## Calculated formation energies for crystals that contain hafnium

The table lists the formation energies of 14 crystals that contain hafnium, calculated with r2SCAN in VASP. No calculation is needed for the mean atomic mass, which the formula fixes.

\begin{tabular}{lrrr}
\hline
crystal & structure & mean atomic mass (u) & formation energy (eV/atom) \\
\hline
HfRuTe & half-Heusler & 135.7 & -0.73 \\
ZrHf2TaSi8 & C222 & 71.2 & -0.47 \\
Zr2HfPb3S9 & P3m1 & 84.7 & -1.24 \\
HfNb3O8 & P-42m & 48.8 & -2.94 \\
ZrHfMoN3 & P3m1 & 67.9 & -1.40 \\
Ca3Hf3Pb2C2 & P-4m2 & 109.4 & -0.36 \\
Hf2Mo & I4/mmm & 151.0 & -0.01 \\
ZrHfCrN3 & P3m1 & 60.6 & -1.57 \\
Hf2GaPt & Pmmm & 155.4 & -0.72 \\
Hf4BiAsP2 & P-6m2 & 132.5 & -1.13 \\
Hf2Ta4WC7 & Cm & 96.3 & -0.76 \\
Mg2ZrHfTi2O10 & Cm & 35.9 & -3.45 \\
Zr2HfSiO8 & C222 & 43.1 & -3.46 \\
SrHfO3 & cubic perovskite & 62.8 & -3.72 \\
\hline
\end{tabular}

- The highest formation energy is found for Hf2Mo and the lowest for SrHfO3, with −0.01 eV/atom and −3.72 eV/atom.
- In most cases, a crystal with a higher mean atomic mass also has a higher formation energy.
- Hf4BiAsP2 has a higher mean atomic mass than ZrHf2TaSi8 (132.5 u against 71.2 u). Its formation energy, at −1.13 eV/atom, is nevertheless lower than the −0.47 eV/atom of ZrHf2TaSi8.
- The 4 crystals that contain oxygen have a mean formation energy of −3.39 eV/atom. The others average −0.84 eV/atom.

Some of these crystals exist only on paper, and calculations of this kind do not show which of them can be made.